# Computed elastic constant C12, elastic constant C11, elastic constant C33 and minimum optical phonon frequency of crystals of space group R3m

This table records the calculated elastic constant C12, elastic constant C11, elastic constant C33 and minimum optical phonon frequency for 7 crystals of space group R3m. All calculations were done with CHGNet 0.3.0 in the chgnet package.

\begin{tabular}{lrrrr}
\hline
crystal & C12 (GPa) & C11 (GPa) & C33 (GPa) & min. optical phonon at Γ (cm⁻¹) \\
\hline
MgCd2HgO4 & 78.2 & 113.6 & 130.9 & 34 \\
LuCrFeO4 & 145.7 & 180.7 & 178.2 & 63 \\
InAgO3 & 160.9 & 139.9 & 183.4 & 105 \\
Fe3SbO7 & 76.6 & 126.3 & 86.7 & -41 \\
Fe3AsO7 & 67.2 & 117.0 & 146.5 & -69 \\
MgZnCd2O4 & 69.5 & 133.0 & 175.9 & 38 \\
NiBiO3 & 62.2 & 148.3 & 125.4 & 95 \\
\hline
\end{tabular}

The minimum optical phonon frequency and the elastic constant C11 mostly rose together: crystals with a higher minimum optical phonon frequency generally showed a higher elastic constant C11. InAgO3 did not follow this tendency. Its minimum optical phonon frequency was higher than that of LuCrFeO4 (105 cm⁻¹ against 63 cm⁻¹), yet its elastic constant C11 was lower, at 139.9 GPa against 180.7 GPa. The 3 crystals that contain iron had a mean minimum optical phonon frequency of −16 cm⁻¹, against 68 cm⁻¹ for the remaining crystals. In this set, the minimum optical phonon frequency was highest for InAgO3, with 105 cm⁻¹, and lowest for Fe3AsO7, with −69 cm⁻¹. Where the table showed a negative phonon frequency, this represented an imaginary mode, and the structure in question was recorded as not stable in this form.